**Values of mean nearest-neighbour distance and surface energy in films with (100) faces**

For 7 films with (100) faces, the table reports the mean nearest-neighbour distance and surface energy as calculated with MEAM in LAMMPS 22 Jul 2025.

```
crystal      crystal structure    film  mean nearest-neighbour distance (Å)  surface energy (J/m²)
Cu6Pt(100)                C2/m   4.3 Å                                2.432                   1.19
Ni2Pd(100)                Immm   5.2 Å                                2.473                   1.82
Ni3Pd(100)                Pmmn   6.2 Å                                2.535                   1.49
Co4Pd3(100)               C2/m  15.6 Å                                2.555                   2.20
CoPd(100)                 C2/m  13.1 Å                                2.563                   1.83
Al2Ni(100)                Immm   4.7 Å                                2.567                   1.55
PtMo(100)                 Pmma  11.3 Å                                2.688                   2.29
```

- As a rule, the surface energy is higher where the mean nearest-neighbour distance is larger, with some exceptions.
- Against the trend, the surface energy of Al2Ni(100) is lower than that of Co4Pd3(100), 1.55 J/m² against 2.20 J/m², although its mean nearest-neighbour distance is larger, 2.567 Å against 2.555 Å.
- The table places PtMo(100) at the top in surface energy with 2.29 J/m² and Cu6Pt(100) at the bottom with 1.19 J/m².